**Crystals that contain lead and their band gap and maximum zone-centre phonon frequency without LO shift**

The table lists the band gap and maximum zone-centre phonon frequency without LO shift of 6 crystals that contain lead, calculated with PBE in GPAW. The mean atomic mass listed in the table is obtained from the formula and does not depend on the calculations.

| crystal | structure | band gap (eV) | max. phonon at Γ, no LO shift (cm⁻¹) | mean atomic mass (u) |
|---|---|---|---|---|
| K2Si2Pb2O7 | P-3 | 3.15 | 958.5 | 50.83 |
| Si3Pb | P3m1 | 0.00 | 431.8 | 72.86 |
| Ca3PbO | Pm-3m | 0.00 | 270.1 | 68.69 |
| SnPbTeS | R3m | 0.25 | 158.6 | 121.39 |
| HgPbTeSe | Pmm2 | 0.00 | 127.5 | 153.59 |
| PbTe | NiAs type | 0.16 | 102.9 | 167.40 |

No clear relation between maximum zone-centre phonon frequency without LO shift and band gap is apparent in this table. Whether each of these crystals can actually be made is not established by such calculations. Some are known only on paper.